Crystals of three elements: Debye temperature, longitudinal speed of sound and mean nearest-neighbour distance

Values of Debye temperature, longitudinal speed of sound and mean nearest-neighbour distance are given for 19 crystals of three elements. All were obtained from MACE-MPA-0 calculations performed with MACE 0.3.16.

```
crystal,elastic Debye temperature (K),longitudinal speed of sound (km/s),mean nearest-neighbour distance (Å)
HfRu2Ge (P4/mmm),378.9,5.361,2.687
V2Zn5Al (C222),319.3,4.830,2.645
Co2NiAg (P4/mmm),397.6,5.298,2.578
ZnNi2Pt3 (C2/m),304.4,4.403,2.625
InAg6Sn (P-6m2),179.3,3.077,2.978
Na3SbO4 (P-43n),305.5,4.527,2.085
VRuGe2 (Heusler),207.0,4.412,2.642
Hf2FePt3 (R-3m),299.9,4.469,2.694
Ta2SiC (P4/mmm),411.0,5.392,2.390
MnCd2Cu (P4/mmm),251.6,3.846,2.814
NbPO5 (P4/nmm),532.7,6.595,1.609
Si9GeSn2 (P31m),392.6,6.128,2.418
ScInO3 (Cc),493.7,6.500,2.110
NbNi4P2 (P4_2/mnm),461.1,6.242,2.274
Al2In5Sb7 (R3m),194.6,3.616,2.780
HfNb3O8 (Pmmm),479.3,6.933,2.060
Pb6SeS5 (P-3m1),198.8,3.312,3.021
Sc2Ni3S2 (R-3m),387.5,5.276,2.340
SrCaO2 (P-3m1),446.7,6.154,2.509
```

The table shows a tendency for the mean nearest-neighbour distance and the Debye temperature to vary in opposite directions. SrCaO2 and Na3SbO4 are one exception. SrCaO2 has the larger mean nearest-neighbour distance of the two, 2.509 Å compared with 2.085 Å, while its Debye temperature, 446.7 K, is higher than that of Na3SbO4, 305.5 K. Na3SbO4 and HfNb3O8 differ little in mean nearest-neighbour distance, 2.085 Å compared with 2.060 Å, but considerably in Debye temperature, 305.5 K compared with 479.3 K.